### A table of defect formation energy, maximum shift of a host atom and outward shift of the neighbours for silicon vacancies in crystals that contain germanium

In this example we look at 12 silicon vacancies in crystals that contain germanium. For each of them the table gives the defect formation energy, maximum shift of a host atom and outward shift of the neighbours, all calculated with PBE using CP2K.

<table>
<tr><th>crystal</th><th>crystal structure</th><th>defect</th><th>defect formation energy (eV)</th><th>max. shift of a host atom (Å)</th><th>mean outward shift of neighbours (Å)</th></tr>
<tr><td>TiTa2Si4Ge2</td><td>C2</td><td>Si vacancy (next to 2 Ge, 7 Si, 2 Ta and 3 Ti), cell of 26 atoms</td><td>2.31</td><td>0.13</td><td>0.0</td></tr>
<tr><td>Si7Ge</td><td>I-42m</td><td>Si vacancy (site 3 of 3), cell of 31 atoms</td><td>3.47</td><td>0.17</td><td>-0.1</td></tr>
<tr><td>SiGe3</td><td>P-4m2</td><td>Si vacancy, cell of 31 atoms</td><td>2.59</td><td>0.22</td><td>-0.2</td></tr>
<tr><td>Si2Ge</td><td>C2/m</td><td>Si vacancy (site 4 of 4), cell of 35 atoms</td><td>3.11</td><td>0.28</td><td>-0.1</td></tr>
<tr><td>Si3Ge</td><td>P3m1</td><td>Si vacancy (next to 3 Ge and 1 Si), −1.5% biaxial strain in the (0001) plane, cell of 35 atoms</td><td>2.23</td><td>0.28</td><td>-0.2</td></tr>
<tr><td>Si2Ge3Sn</td><td>P3m1</td><td>Si vacancy (site 2 of 2), cell of 23 atoms</td><td>1.95</td><td>0.38</td><td>-0.2</td></tr>
<tr><td>Si2Ge3C</td><td>Cm</td><td>Si vacancy (next to 1 C), cell of 35 atoms</td><td>2.06</td><td>0.40</td><td>0.3</td></tr>
<tr><td>Si3Ge7</td><td>R3m</td><td>Si vacancy (site 3 of 3), cell of 29 atoms</td><td>2.51</td><td>0.41</td><td>-0.3</td></tr>
<tr><td>SiGeO4</td><td>I-4</td><td>Si vacancy, cell of 29 atoms</td><td>11.72</td><td>0.92</td><td>-0.2</td></tr>
<tr><td>Si4Ge7Sn</td><td>P3m1</td><td>Si vacancy (site 3 of 4), cell of 47 atoms</td><td>1.79</td><td>1.98</td><td>-0.5</td></tr>
<tr><td>Si5Ge4Sn3</td><td>P3m1</td><td>Si vacancy (site 2 of 5), cell of 35 atoms</td><td>0.94</td><td>2.13</td><td>-0.5</td></tr>
<tr><td>Si5Ge4Sn</td><td>Imm2</td><td>Si vacancy (site 4 of 5), cell of 49 atoms</td><td>0.66</td><td>2.45</td><td>-0.6</td></tr>
</table>

As a rule of thumb for this table, a larger maximum shift of a host atom mostly comes with a smaller outward shift of the neighbours, even if not every pair of crystals follows it. We should not expect the rule to hold for every pair. For the Si vacancy in Si2Ge3C and the Si vacancy in SiGe3, the maximum shift of a host atom values are 0.40 Å and 0.22 Å, so the Si vacancy in Si2Ge3C has the larger one, but the outward shift of the neighbours values are 0.3 Å and -0.2 Å, and the outward shift of the neighbours of the Si vacancy in Si2Ge3C is larger. Averaged over the 4 crystals that contain tin, the maximum shift of a host atom is 1.74 Å. For all the other crystals, the average is 0.35 Å. Of all the crystals listed, the Si vacancy in Si5Ge4Sn has the largest maximum shift of a host atom (2.45 Å) and the Si vacancy in TiTa2Si4Ge2 the smallest (0.13 Å). The defects considered are neutral, and each energy is given for atoms that are exchanged with the pure elements.